Table of mean nearest-neighbour distance, effective hole mass and static permittivity for crystals that contain arsenic

Below are 16 crystals that contain arsenic. For each, the table gives mean nearest-neighbour distance, effective hole mass and static permittivity as calculated with PBE in the unnamed plane-wave code.

```
crystal,structure,mean nearest-neighbour distance (Å),hole mass (mₑ),static relative permittivity
K2NaAlAsP,Ima2,2.8303,2.4,12.0
Al5AsP4,R3m,2.3917,0.4,10.6
Al3As2P,Cmc2_1,2.4168,0.3,11.2
Al4AsP3,I2_12_12_1,2.3982,0.3,10.7
Al7InAs2P6,C2,2.4101,0.3,11.1
Al4AsP3,Amm2,2.3956,0.3,10.7
Al6As5P,P31m,2.4415,0.3,11.4
Al2AsP,C2,2.4145,0.3,11.0
Al3As2P,Imm2,2.4191,0.3,11.2
Al3As2P,I-4m2,2.4384,0.3,11.1
Al3As2P,P3m1,2.4304,0.3,11.1
Al5In3As2P6,C2,2.4402,0.2,12.1
BAs,zinc blende,2.0825,0.2,9.9
AlAs,zinc blende,2.4805,0.2,11.6
Al2Ga2AsP3,Cm,2.3954,0.2,12.1
Al2InAs2P,Imm2,2.4455,0.2,12.7
```

Mean nearest-neighbour distance and static permittivity tend to rise together. Where the mean nearest-neighbour distance is larger, the static permittivity is mostly higher. Compare Al3As2P (I-4m2) with Al2Ga2AsP3. Al3As2P (I-4m2) has the larger mean nearest-neighbour distance (2.4384 Å against 2.3954 Å), but its static permittivity is lower (11.1 against 12.1). Static permittivity ranges from 9.9 for BAs to 12.7 for Al2InAs2P.